### Calculated band gaps for crystals that contain scandium

This entry holds the band gaps of 11 crystals that contain scandium, as calculated with PBE in GPAW. These calculations start from structures relaxed earlier with PBEsol. The mean atomic mass column comes from the formulas, not from the calculations.

<table>
<tr><th>crystal</th><th>structure</th><th>mean atomic mass (u)</th><th>band gap (eV)</th></tr>
<tr><td>Sc2AlBN4</td><td>P3m1</td><td>23</td><td>2.61</td></tr>
<tr><td>ScInSi2O7</td><td>C2</td><td>30</td><td>3.72</td></tr>
<tr><td>ScAlGaN3</td><td>I4mm</td><td>31</td><td>0.81</td></tr>
<tr><td>LaScAl2O6</td><td>Fm-3m</td><td>33</td><td>1.81</td></tr>
<tr><td>Sc2CdO4</td><td>R3m</td><td>38</td><td>3.03</td></tr>
<tr><td>Y2ScGaN4</td><td>P2/m</td><td>44</td><td>0.52</td></tr>
<tr><td>ScNbSi2</td><td>Pmn2_1</td><td>49</td><td>0.00</td></tr>
<tr><td>ScAl2As3</td><td>P-6m2</td><td>54</td><td>0.00</td></tr>
<tr><td>ScAl2Sb3</td><td>P-6m2</td><td>77</td><td>0.00</td></tr>
<tr><td>ScTaNb2Mn2</td><td>Imm2</td><td>87</td><td>0.00</td></tr>
<tr><td>YScTa2Ga4As4</td><td>C222</td><td>90</td><td>0.00</td></tr>
</table>

Averaged over the 3 crystals that contain oxygen, the band gap is 2.85 eV. For the rest it is 0.49 eV. On the whole, the band gap falls as the mean atomic mass rises: where the mean atomic mass is higher, the band gap is mostly smaller. Compare Sc2CdO4 and ScAlGaN3: mean atomic mass 38 u and 31 u, band gap 3.03 eV and 0.81 eV. Here the crystal with the higher mean atomic mass has the larger band gap, against the trend.

As is usual for PBE, the calculated band gaps are likely to be smaller than measured ones.